Crystals that contain arsenic: computed density and formation energy

Below are the density and formation energy of 9 crystals that contain arsenic. These were computed, not measured. We used LDA as run in CP2K.

```
crystal            density (g/cm³)  formation energy (eV/atom)
Al2AsP (R3m)                  3.14                     −0.5606
Al4As3P (Pc)                  3.48                     −0.5308
Ga3AsP2 (Imm2)                4.67                     −0.3915
Al2GaB2As5 (Imm2)             4.70                     −0.1100
AlSb2As3 (I-4m2)              5.01                      0.1216
Ga3BAs3N (Cm)                 5.57                     −0.1303
B2SbAs3 (P-3m1)               5.91                      0.2404
SbAsTe2S (R3m)                6.09                     −0.1502
Bi4AsIO4 (C2/m)               9.45                     −0.9059
```

We looked for a link between formation energy and density. The table showed none that was clear. Bi4AsIO4 had the highest density in the table, 9.45 g/cm³. Al2AsP had the lowest, 3.14 g/cm³.

The results did not tell us which crystals can be made. Some of them exist only on paper.